This table collects calculated density, minimum direct gap and mean nearest-neighbour distance for 12 crystals of space group P6_3/mmc, obtained with r2SCAN as implemented in VASP. The column of mean atomic mass derives from the chemical formula rather than from the calculations.

```json
[
  {"crystal": "Na3As", "density (g/cm³)": 2.44, "minimum direct gap (eV)": 0.72, "mean atomic mass (u)": 35.97, "mean nearest-neighbour distance (Å)": 2.93},
  {"crystal": "Na3P", "density (g/cm³)": 1.81, "minimum direct gap (eV)": 1.01, "mean atomic mass (u)": 24.99, "mean nearest-neighbour distance (Å)": 2.87},
  {"crystal": "KNbS2", "density (g/cm³)": 4.00, "minimum direct gap (eV)": 1.38, "mean atomic mass (u)": 49.03, "mean nearest-neighbour distance (Å)": 2.67},
  {"crystal": "SrAl2As2", "density (g/cm³)": 3.91, "minimum direct gap (eV)": 1.20, "mean atomic mass (u)": 58.29, "mean nearest-neighbour distance (Å)": 2.66},
  {"crystal": "AgCl", "density (g/cm³)": 4.71, "minimum direct gap (eV)": 1.78, "mean atomic mass (u)": 71.66, "mean nearest-neighbour distance (Å)": 2.61},
  {"crystal": "LiNbS2", "density (g/cm³)": 4.26, "minimum direct gap (eV)": 1.66, "mean atomic mass (u)": 40.99, "mean nearest-neighbour distance (Å)": 2.52},
  {"crystal": "ZnSe", "density (g/cm³)": 5.18, "minimum direct gap (eV)": 0.85, "mean atomic mass (u)": 72.18, "mean nearest-neighbour distance (Å)": 2.40},
  {"crystal": "RbO", "density (g/cm³)": 4.08, "minimum direct gap (eV)": 2.81, "mean atomic mass (u)": 50.73, "mean nearest-neighbour distance (Å)": 2.22},
  {"crystal": "ZnMoN2", "density (g/cm³)": 8.01, "minimum direct gap (eV)": 1.73, "mean atomic mass (u)": 47.34, "mean nearest-neighbour distance (Å)": 2.13},
  {"crystal": "LiBC", "density (g/cm³)": 2.17, "minimum direct gap (eV)": 1.63, "mean atomic mass (u)": 9.92, "mean nearest-neighbour distance (Å)": 1.84},
  {"crystal": "Na2CO3", "density (g/cm³)": 2.45, "minimum direct gap (eV)": 4.03, "mean atomic mass (u)": 17.66, "mean nearest-neighbour distance (Å)": 1.68},
  {"crystal": "CaCN2", "density (g/cm³)": 2.28, "minimum direct gap (eV)": 3.97, "mean atomic mass (u)": 20.03, "mean nearest-neighbour distance (Å)": 1.54}
]
```

At 2.93 Å, the mean nearest-neighbour distance of Na3As is the largest in the table, while CaCN2 has the smallest, 1.54 Å. There is a tendency for the minimum direct gap to be smaller where the mean nearest-neighbour distance is larger. This does not hold for KNbS2 and ZnSe. The mean nearest-neighbour distance of KNbS2 is larger (2.67 Å against 2.40 Å), while its minimum direct gap is larger (1.38 eV against 0.85 eV).